# Results for films that contain zinc: band gap and surface energy

Here we collect band gap and surface energy of 7 films that contain zinc, each value calculated with PBEsol using GPAW.

```
crystal           crystal structure   film  band gap (eV)  surface energy (J/m²)
ZnSnP2(110)                   I-42d  8.0 Å            0.6                   0.80
MgZn2S3(11-20)                 P3m1  3.9 Å            2.9                   0.44
ZnS(11-20)                   P6_3mc  3.8 Å            3.0                   0.42
ZnTe(110)               zinc blende  6.4 Å            1.4                   0.36
ZnHgS2(11-20)                  P3m1  7.9 Å            1.6                   0.26
ZnCd3Te4(010)                    Cm  4.5 Å            2.4                   0.22
ZnCdHgTe3(11-20)               P3m1  4.5 Å            1.8                   0.20
```

The surface energy and the band gap vary here without any clear connection. Among these crystals, ZnSnP2(110) shows the highest surface energy (0.80 J/m²), while ZnCdHgTe3(11-20) shows the lowest (0.20 J/m²).